**Electron affinity, band gap and ionisation energy for a set of films that contain oxygen**

AM05 calculations in SIESTA 5.4.2 give the electron affinity, band gap and ionisation energy of the 13 films that contain oxygen listed here. These calculations use structures previously relaxed with r2SCAN.

| crystal | crystal structure | film | electron affinity (eV) | band gap (eV) | ionisation energy (eV) |
|---|---|---|---|---|---|
| LiBO2(010) | P2_1/c | 6.6 Å | 0.64 | 5.72 | 6.360 |
| LaLuO3(11-20) | P3m1 | 3.7 Å | 0.90 | 3.33 | 4.234 |
| Y2Si2O7(010) | P2_1/c | 16.2 Å | 1.81 | 4.40 | 6.204 |
| Ba2YNbO6(110) | Fm-3m | 8.9 Å | 2.61 | 2.38 | 4.998 |
| ZrTiO4(010) | P2_1/m | 7.7 Å | 3.49 | 3.72 | 7.208 |
| SiO2(001) | C2/c | 3.4 Å | 3.52 | 4.90 | 8.416 |
| LiNbO3(11-20) | R3c | 10.3 Å | 3.66 | 3.11 | 6.769 |
| SiGeO4(001) | P2_1/c | 9.4 Å | 4.32 | 2.56 | 6.882 |
| Zn3SO2(110) | Cmc2_1 | 15.3 Å | 4.48 | 1.82 | 6.303 |
| Ta2O5(010) | Pmmn | 13.0 Å | 4.53 | 0.88 | 5.415 |
| TiGeO4(001) | P2_1/c | 7.4 Å | 4.56 | 1.77 | 6.330 |
| GeSnO4(100) | I-4m2 | 3.9 Å | 5.09 | 2.28 | 7.372 |
| WO3(11-20) | P6/mmm | 8.7 Å | 6.15 | 0.58 | 6.735 |

Of all entries, WO3(11-20) has the largest electron affinity (6.15 eV) and LiBO2(010) the smallest (0.64 eV). A larger electron affinity tends to go with a smaller band gap. Against this tendency, SiO2(001) has a larger electron affinity than LaLuO3(11-20) (3.52 eV against 0.90 eV) and yet a larger band gap (4.90 eV against 3.33 eV). LiNbO3(11-20) is a further exception: its electron affinity is larger than that of Ba2YNbO6(110) (3.66 eV against 2.61 eV), yet its band gap is larger (3.11 eV against 2.38 eV). For the 3 crystals that contain germanium, the mean electron affinity is 4.66 eV. For the rest it is 3.18 eV.